### A table of formation energy, volume per atom and density for crystals that contain mercury

The table below lists the formation energy, volume per atom and density of 11 crystals that contain mercury, all calculated with PBE in VASP.

| crystal | structure | formation energy (eV/atom) | volume per atom (Å³) | density (g/cm³) |
|---|---|---|---|---|
| ScHg2SbO6 | Fm-3m | −1.27 | 13.30 | 8.292 |
| Zn2HgO3 | Cm | −0.99 | 14.11 | 7.442 |
| Zn3Hg2O5 | R3m | −0.88 | 14.45 | 7.781 |
| Ba2MnHgO4 | P4/mmm | −1.98 | 19.62 | 6.287 |
| Zn7HgSe8 | Pm | −0.63 | 24.45 | 5.477 |
| GaHgS2Cl | P2/m | −0.32 | 25.00 | 4.913 |
| LiHgCl3 | cubic perovskite | −0.77 | 29.71 | 3.509 |
| Hg6TeSe5 | P3m1 | −0.18 | 31.86 | 7.497 |
| SrHgTe2 | R-3m | −0.74 | 34.02 | 6.632 |
| HgPb2Te3 | Imm2 | −0.26 | 34.48 | 8.008 |
| Cs4CdHgTe2 | R-3m | −0.71 | 47.62 | 4.794 |

The table spans volume per atom values from 13.30 Å³ for ScHg2SbO6 up to 47.62 Å³ for Cs4CdHgTe2. Crystals with a larger volume per atom tend to have a higher formation energy as well, though there are exceptions. Exceptions exist. For SrHgTe2, the volume per atom is 34.02 Å³ and the formation energy −0.74 eV/atom, for GaHgS2Cl they are 25.00 Å³ and −0.32 eV/atom, so the volume per atom of SrHgTe2 is larger while its formation energy is lower. The 4 crystals that contain oxygen have a mean volume per atom of 15.37 Å³. The rest average 32.45 Å³.